### Calculated effective electron mass and minimum direct gap for crystals of three elements

For 12 crystals of three elements, I calculated effective electron mass and minimum direct gap with r2SCAN in VASP, and the table collects them. Structures came from an earlier relaxation with PBEsol. Mean atomic mass in the table comes from the formula, not from the calculations.

```
crystal            mean atomic mass (u)  electron mass (mₑ)  minimum direct gap (eV)
La2TiO5 (Pnma)                       51                2.18                      4.0
Zr4HfO10 (I4/m)                      47                0.87                      4.2
Na2Li3F5 (I4/mmm)                    16                0.80                      7.9
AgAsF4 (Pmn2_1)                      43                0.78                      2.6
KIO4 (I4_1/a)                        38                0.74                      2.6
HfSiO4 (P2)                          45                0.58                      5.2
Li4BrCl3 (C2/m)                      27                0.47                      6.6
Na2SnO3 (Cmcm)                       35                0.42                      2.6
ScAlN2 (P2/m)                        25                0.36                      1.1
Sr2SbCl (P3m1)                       83                0.34                      1.6
Ga3AlN4 (R3m)                        37                0.21                      2.6
In3SbP2 (Imm2)                       88                0.05                      0.4
```

Of all entries, La2TiO5 shows the largest effective electron mass, 2.18 mₑ, and In3SbP2 the smallest, 0.05 mₑ. There is a tendency for effective electron mass and minimum direct gap to rise together: where the effective electron mass is larger, the minimum direct gap is usually larger too. Against the tendency, La2TiO5 and Li4BrCl3 stand the other way round in minimum direct gap: La2TiO5 has the larger effective electron mass (2.18 mₑ vs. 0.47 mₑ), but a minimum direct gap of 4.0 eV, which is smaller than 6.6 eV. There is also a mismatch between AgAsF4 and HfSiO4. With 0.78 mₑ, AgAsF4 has a larger effective electron mass than HfSiO4 at 0.58 mₑ, and still the minimum direct gap of AgAsF4, 2.6 eV, is smaller than the 5.2 eV found for HfSiO4. Mean effective electron mass: 0.96 mₑ for the 5 crystals that contain oxygen, 0.43 mₑ for all the others.